The table lists the formation energy, density and volume per atom of 11 crystals that contain tellurium, calculated with PBEsol in VASP. The mean atomic mass follows directly from the formula.

```
crystal       structure  formation energy (eV/atom)  mean atomic mass (u)  density (g/cm³)  volume per atom (Å³)
FeTe           P6_3/mmc                        0.16                    92              8.1                 18.79
Ge6Sn2TeSe7          Pm                       -0.26                    85              6.0                 23.58
Zn2AlCuTe4         Ama2                       -0.33                    91              5.5                 27.47
Sn4TeSeS2          Pmmm                       -0.36                    93              5.9                 26.33
Sn5Te2Se2S           Cm                       -0.38                   104              6.3                 27.53
Zn3CdTe4             Pm                       -0.38                   102              5.8                 29.48
Rh3Te4             C2/m                       -0.40                   117              9.1                 21.42
Zn2Cd2Te3Se         R3m                       -0.42                   102              5.7                 29.52
Zn2Cd2TeSe2S        R3m                       -0.53                    84              5.4                 25.83
MoTeO6           P6/mmm                       -1.42                    40              4.5                 14.67
CaY2Te2Se2         P2/m                       -1.69                    90              4.9                 30.50
```

In most pairs of crystals, the one with the higher formation energy also has the higher density. Compare Zn2AlCuTe4 and Rh3Te4: the formation energy is -0.33 eV/atom against -0.40 eV/atom, so higher for Zn2AlCuTe4, but the density of Zn2AlCuTe4, 5.5 g/cm³, is lower than the 9.1 g/cm³ of Rh3Te4. The formation energy is highest for FeTe, at 0.16 eV/atom, and lowest for CaY2Te2Se2, at -1.69 eV/atom.